# Data on density of states near the Fermi level and mean nearest-neighbour distance for crystals of space group I4/mmm that contain antimony

Listed below are 9 crystals of space group I4/mmm that contain antimony with their density of states near the Fermi level and mean nearest-neighbour distance, as obtained from PBEsol calculations in VASP 6.6.1.

| crystal | DOS within 0.2 eV of the Fermi level (states/eV per atom) | mean nearest-neighbour distance (Å) |
|---|---|---|
| Tl4Bi3Sb | 0.47 | 3.34 |
| BaHfSb2 | 0.82 | 3.12 |
| SrReBiSb | 0.69 | 2.96 |
| CaReBiSb | 0.71 | 2.93 |
| BaMn2Sb2 | 0.88 | 2.83 |
| LiCu2Sb2 | 0.24 | 2.72 |
| InNi4Sn2Sb | 0.64 | 2.58 |
| Sm2SbO2 | 3.28 | 2.51 |
| InCd2SbO2 | 0.14 | 2.38 |

The data give no consistent trend of density of states near the Fermi level with mean nearest-neighbour distance. The highest density of states near the Fermi level in the table belongs to Sm2SbO2 (3.28 states/eV per atom), the lowest density of states near the Fermi level to InCd2SbO2 (0.14 states/eV per atom).

Calculations of this kind do not show whether all of these crystals can be made. Some exist only on paper.